Below are 9 crystals of space group I4/mmm that contain carbon. Their density of states near the Fermi level and formation energy come from PBE calculations carried out in SIESTA 5.4.2. The mean atomic mass needs no calculation beyond the formula itself.

```
crystal,DOS within 0.2 eV of the Fermi level (states/eV per atom),mean atomic mass (u),formation energy (eV/atom)
Fe3C2,0.950,38.3,0.33
Pd2BC2,0.341,49.5,0.79
LaC2,0.340,54.3,-0.20
Nb4CN2,0.475,58.8,-1.00
TaNb2C3,0.304,67.1,-0.66
Ta4NbC5,0.323,87.7,-0.68
NbW4C5,0.474,88.8,0.04
ZnIr2C2,0.232,94.8,0.62
Hf3CN2,0.229,95.9,-1.67
```

The mean atomic mass and the density of states near the Fermi level tend to move in opposite directions: a higher mean atomic mass usually means a lower density of states near the Fermi level. Nb4CN2 and Pd2BC2 go against this tendency: Nb4CN2 has the higher mean atomic mass (58.8 u against 49.5 u), yet its density of states near the Fermi level, 0.475 states/eV per atom, is higher than that of Pd2BC2, 0.341 states/eV per atom. The density of states near the Fermi level ranges from 0.229 states/eV per atom for Hf3CN2 to 0.950 states/eV per atom for Fe3C2.